**Results for crystals with the rutile structure: lattice parameter a and density**

Entries: 9 crystals with the rutile structure. Columns: lattice parameter a and density, as calculated with PBEsol in VASP. The mean atomic mass is not a calculated result. It follows from the formula.

| crystal | mean atomic mass (u) | a (Å) | density (g/cm³) |
|---|---|---|---|
| PbSe2 | 121.7 | 6.592 | 6.649 |
| RuSn2 | 112.8 | 6.549 | 8.009 |
| Cs2O | 93.9 | 6.957 | 4.514 |
| PbF2 | 81.7 | 5.586 | 6.712 |
| Rb2O | 62.3 | 6.425 | 3.473 |
| PrO2 | 57.6 | 5.046 | 6.316 |
| K2O | 31.4 | 6.054 | 2.052 |
| Na2O | 20.7 | 5.224 | 2.074 |
| Li2O | 10.0 | 4.288 | 1.760 |

Cs2O has the largest lattice parameter a (6.957 Å), Li2O the smallest (4.288 Å). As a rule, though not without exceptions, a crystal with a larger lattice parameter a also has a higher mean atomic mass. Not every pair follows this. For Cs2O the lattice parameter a is 6.957 Å, for PbSe2 it is 6.592 Å, yet the mean atomic mass of Cs2O, at 93.9 u, is lower than the 121.7 u of PbSe2. Going down the group in Li2O 4.288 Å, Na2O 5.224 Å, K2O 6.054 Å, Rb2O 6.425 Å, Cs2O 6.957 Å, the lattice parameter a goes up at each step.